This page collects electron affinity and mean nearest-neighbour distance for 12 films with (10-10) faces. All values come from PBE calculations in the unnamed plane-wave code.

```
crystal               crystal structure    film  electron affinity (eV)  mean nearest-neighbour distance (Å)
Al5InN6(10-10)                     P31m  14.4 Å                     3.6                               1.8911
ZnO(10-10)                     wurtzite   5.7 Å                     4.5                               1.8933
Al3In3Sb2AsP3(10-10)               P31m  18.9 Å                     4.0                               2.5194
GaCuO2(10-10)                  P6_3/mmc   7.9 Å                     4.5                               1.8899
LiMgP(10-10)                      P-62m   5.7 Å                     3.5                               2.4810
LaCuO2(10-10)                      R-3m   6.7 Å                     3.9                               1.8930
AlP(10-10)                     wurtzite  10.1 Å                     3.9                               2.3347
SiO2(10-10)                      P3_121   7.2 Å                     5.4                               1.5693
MgTe(10-10)                   NiAs type  11.0 Å                     4.3                               2.9429
KBiS2(10-10)                       R-3m   7.2 Å                     4.2                               2.6976
CdPbTe2(10-10)                     R-3m   3.9 Å                     4.1                               2.8575
In6Sb3AsP2(10-10)                  P31m  20.1 Å                     4.4                               2.6616
```

- For mean nearest-neighbour distance, the values run between 1.5693 Å for SiO2(10-10) and 2.9429 Å for MgTe(10-10).
- The electron affinity does not follow the mean nearest-neighbour distance in any clear way here.
- A nearly equal mean nearest-neighbour distance (1.8911 Å for Al5InN6(10-10), 1.8899 Å for GaCuO2(10-10)) does not bring a similar electron affinity here, since the values are 3.6 eV and 4.5 eV.